Values for formation energy and volume per atom of 8 crystals of space group Cmmm that contain boron come from SevenNet-0 calculations run in SevenNet.

```
crystal	formation energy (eV/atom)	volume per atom (Å³)
ThYNi4B4C2	-0.538	11.3
Mo5B6	-0.562	10.1
UReB4	-0.569	10.3
ThWB4	-0.609	11.4
ThMoB4	-0.640	11.4
ThVB4	-0.709	10.9
Nb5B6	-0.800	10.9
Ta5B6	-0.817	10.8
```

For the 4 entries that contain thorium, the volume per atom averages 11.2 Å³. The remaining ones average 10.5 Å³. There is no clear relation between the formation energy and the volume per atom in this table.